Using FLEUR at the LDA level, we computed the densities of states near the Fermi level of 16 crystals that contain zinc. The table collects these results. We did not relax the structures again, since they had already been relaxed with PBEsol. Unlike the other values, the mean atomic mass needs no calculation beyond the formula.

```
crystal                DOS within 0.2 eV of the Fermi level (states/eV per atom)  mean atomic mass (u)
NbZnAu6 (P4/mmm)                                                           0.482                   168
ZnAu (CsCl type)                                                           0.234                   131
ZnPt (CsCl type)                                                           0.461                   130
LuZnSn (half-Heusler)                                                      0.543                   120
Zn2Pb (antifluorite)                                                       0.297                   113
TaZn2 (Cmmm)                                                               0.298                   104
ZnAg (CsCl type)                                                           0.243                    87
ZrZn (CsCl type)                                                           0.293                    78
YZn (CsCl type)                                                            1.168                    77
ZnGeAs2 (R3m)                                                              0.163                    72
ZnAlIn (P4mm)                                                              0.367                    69
CaZn2SbP (P3m1)                                                            0.056                    65
ZnCu (CsCl type)                                                           0.243                    64
ZnNi (CsCl type)                                                           0.572                    62
ScZn5 (P6/mmm)                                                             0.373                    62
TiZn3 (Cu3Au type)                                                         0.771                    61
```

The density of states near the Fermi level is highest for YZn, at 1.168 states/eV per atom, and lowest for CaZn2SbP, at 0.056 states/eV per atom. In this table the density of states near the Fermi level and the mean atomic mass show no clear relation to each other.